Films with (311) faces that contain oxygen: band gap and mean nearest-neighbour distance

The table below lists the band gap and mean nearest-neighbour distance of 6 films with (311) faces that contain oxygen, all calculated with PBEsol in the unnamed plane-wave code.

```json
[
  {"crystal": "NaLi9O5(311)", "crystal structure": "–", "film": "14 Å, Na at the surface", "band gap (eV)": 1.57, "mean nearest-neighbour distance (Å)": 1.919},
  {"crystal": "Li2O(311)", "crystal structure": "antifluorite", "film": "13.8 Å", "band gap (eV)": 2.77, "mean nearest-neighbour distance (Å)": 1.888},
  {"crystal": "Li9AgO5(311)", "crystal structure": "–", "film": "14 Å, Ag at the surface", "band gap (eV)": 1.11, "mean nearest-neighbour distance (Å)": 1.933},
  {"crystal": "MoO2(311)", "crystal structure": "fluorite", "film": "8.9 Å", "band gap (eV)": 0.00, "mean nearest-neighbour distance (Å)": 1.988},
  {"crystal": "Cu2O(311)", "crystal structure": "Pn-3m", "film": "7.6 Å", "band gap (eV)": 0.00, "mean nearest-neighbour distance (Å)": 1.827},
  {"crystal": "Li9CuO5(311)", "crystal structure": "–", "film": "14 Å, Cu at the surface", "band gap (eV)": 1.92, "mean nearest-neighbour distance (Å)": 1.883}
]
```

Comparing the mean nearest-neighbour distance with the band gap does not show a clear pattern for these crystals.